The table below lists the band gap and electron affinity of 12 films with (110) faces. All values were calculated with r2SCAN+rVV10 in VASP 6.6.1. Before these calculations, the structures had been relaxed with a different method, PBE.

| crystal | crystal structure | film | band gap (eV) | electron affinity (eV) |
|---|---|---|---|---|
| C(110) | diamond | 3.8 Å, H-capped | 3.2 | 0.8 |
| LuN(110) | rock salt | 10.1 Å | 1.0 | 2.3 |
| SiO2(110) | C222_1 | 4.4 Å | 6.2 | 2.6 |
| YScN2(110) | P4/mmm | 7.1 Å | 0.5 | 2.8 |
| RbKAu2(110) | Heusler | 14.5 Å | 0.8 | 2.8 |
| Y2Sc2InN5(110) | I4/mmm | 4.7 Å | 0.6 | 2.8 |
| GeSn(110) | zinc blende | 4.4 Å, H-capped | 1.7 | 3.4 |
| BSb(110) | zinc blende | 3.7 Å | 1.0 | 4.1 |
| Sn2H(110) | – | 9 Å, H-capped, H at the surface | 0.6 | 4.1 |
| Sn(110) | diamond | 9.4 Å, H-capped | 0.6 | 4.1 |
| AlAs(110) | zinc blende | 12.2 Å | 1.3 | 4.3 |
| In2Se3(110) | Imm2 | 11.6 Å | 1.6 | 4.7 |

The two ends of the electron affinity column are In2Se3(110), whose value of 4.7 eV is the largest, and C(110), whose value of 0.8 eV is the smallest. In this table, the electron affinity and the band gap show no clear relation to each other.